Calculated mean nearest-neighbour distance, formation energy and minimum optical phonon frequency: crystals that contain sulfur

Calculated mean nearest-neighbour distance, formation energy and minimum optical phonon frequency are given here for 15 crystals that contain sulfur. The method is PET-OMat-S+D3(BJ), and the program is UPET 0.3.1.

| crystal | structure | mean nearest-neighbour distance (Å) | formation energy (eV/atom) | min. optical phonon at Γ (cm⁻¹) |
|---|---|---|---|---|
| ZnSnS3 | R-3 | 2.33 | −0.5781 | 64.2 |
| Al5AgS8 | F-43m | 2.33 | −1.0760 | 58.7 |
| Ga4SeS3 | P3m1 | 2.38 | −0.6730 | 21.9 |
| WMo3S8 | Pmm2 | 2.40 | −0.9966 | 26.0 |
| ZrPtS4 | C2/m | 2.45 | −0.9737 | −83.7 |
| Lu2ZnS4 | spinel | 2.45 | −1.8037 | 48.4 |
| WSeS | P6_3mc | 2.45 | −0.7509 | 23.4 |
| Pt2SnS6 | P-3m1 | 2.45 | −0.4969 | 34.2 |
| MgCd5SeS5 | Cm | 2.52 | −0.7903 | 36.9 |
| TiSnSe2S2 | P3m1 | 2.55 | −0.8140 | 23.6 |
| ZrHf3Se3S5 | Cm | 2.57 | −1.5597 | 26.9 |
| HfSn3Se5S3 | Pm | 2.63 | −0.6747 | 22.8 |
| Mg3Se2S | P-6m2 | 2.66 | −1.3057 | −34.9 |
| Bi2TeS2 | R-3m | 2.85 | −0.3288 | 45.6 |
| Bi4Se5S | C2/m | 2.89 | −0.4116 | 39.6 |

The mean nearest-neighbour distance does not follow the minimum optical phonon frequency in any clear way here. Of the crystals in the table, ZnSnS3 has the highest minimum optical phonon frequency, at 64.2 cm⁻¹. The lowest minimum optical phonon frequency belongs to ZrPtS4, at −83.7 cm⁻¹. Some phonon frequencies in the table may be negative. Each negative value represents an imaginary frequency. An imaginary frequency marks the structure as unstable in this form.